**Calculated ionisation energy, band gap and electron affinity of films with (10-10) faces**

For 15 films with (10-10) faces, the table gives the ionisation energy, band gap and electron affinity. These are calculated values, obtained with HSE06@PBE in GPAW 26.7.0. The crystal structures used here had been relaxed beforehand with PBEsol.

| crystal | crystal structure | film | ionisation energy (eV) | band gap (eV) | electron affinity (eV) |
|---|---|---|---|---|---|
| LiAuF6(10-10) | R-3 | 4.3 Å | 9.4 | 2.4 | 6.952 |
| GaF3(10-10) | R-3c | 4.3 Å | 11.8 | 6.6 | 5.212 |
| GaAs(10-10) | wurtzite | 13.9 Å | 5.2 | 1.5 | 3.745 |
| AlAs(10-10) | wurtzite | 17.4 Å | 5.7 | 2.2 | 3.515 |
| SiGe(10-10) | wurtzite | 6.8 Å, H-capped | 4.9 | 1.7 | 3.215 |
| MgZnO2(10-10) | R-3m | 5.2 Å | 5.4 | 2.3 | 3.138 |
| AlP(10-10) | wurtzite | 10.0 Å | 6.2 | 2.6 | 3.597 |
| ZnTe(10-10) | wurtzite | 3.7 Å | 5.8 | 3.1 | 2.785 |
| ZnS(10-10) | wurtzite | 13.1 Å | 6.8 | 3.5 | 3.291 |
| MgSe(10-10) | wurtzite | 3.7 Å | 6.8 | 4.1 | 2.783 |
| Ga3Sb2P(10-10) | – | 11 Å, P at the surface | 5.2 | 0.9 | 4.250 |
| SiO2(10-10) | – | 7 Å, O at the surface | 8.7 | 4.0 | 4.703 |
| ZnSe(10-10) | wurtzite | 6.9 Å | 6.3 | 2.9 | 3.477 |
| ZrSiC2(10-10) | P6_3mc | 14.2 Å | 3.5 | 0.7 | 2.807 |
| CaLiP(10-10) | P-62m | 6.0 Å | 3.4 | 1.3 | 2.144 |

On the whole, the band gap is larger where the ionisation energy is higher, although this is a tendency and not a strict rule. LiAuF6(10-10) and ZnTe(10-10) go against this. Although LiAuF6(10-10) has the higher ionisation energy of the two (9.4 eV and 5.8 eV), its band gap of 2.4 eV is smaller than the 3.1 eV of ZnTe(10-10). Of all the crystals in the table, GaF3(10-10) has the highest ionisation energy, 11.8 eV, and CaLiP(10-10) the lowest, 3.4 eV.